## Table of mean nearest-neighbour distance, density and formation energy for crystals of space group P-3m1

The mean nearest-neighbour distance, density and formation energy listed here for 10 crystals of space group P-3m1 are calculated values (r2SCAN, VASP).

| crystal | mean nearest-neighbour distance (Å) | density (g/cm³) | formation energy (eV/atom) |
|---|---|---|---|
| Al2HgC2 | 2.164 | 7.014 | 0.4021 |
| Cr6GeSn | 2.450 | 8.010 | 0.3940 |
| Bi2SbTe2S | 3.069 | 7.725 | −0.0248 |
| Fe3Co2Pd | 2.452 | 8.800 | −0.0868 |
| PtSb2 | 2.689 | 10.142 | −0.3620 |
| Al2InNi3 | 2.464 | 7.360 | −0.4484 |
| Zr8Al4CN3 | 2.452 | 5.561 | −1.1170 |
| Ti6C5N | 2.143 | 4.969 | −1.2190 |
| RbAgCl2 | 2.926 | 4.006 | −1.3517 |
| Ba3P2S8 | 2.290 | 3.609 | −1.5076 |

Crystals with a higher formation energy tend to have a higher density. The tendency fails for Al2HgC2 compared with PtSb2. Its formation energy is higher (0.4021 eV/atom against −0.3620 eV/atom), but its density is lower (7.014 g/cm³ against 10.142 g/cm³). No crystal in the table exceeds Al2HgC2 in formation energy (0.4021 eV/atom), and none falls below Ba3P2S8 (−1.5076 eV/atom).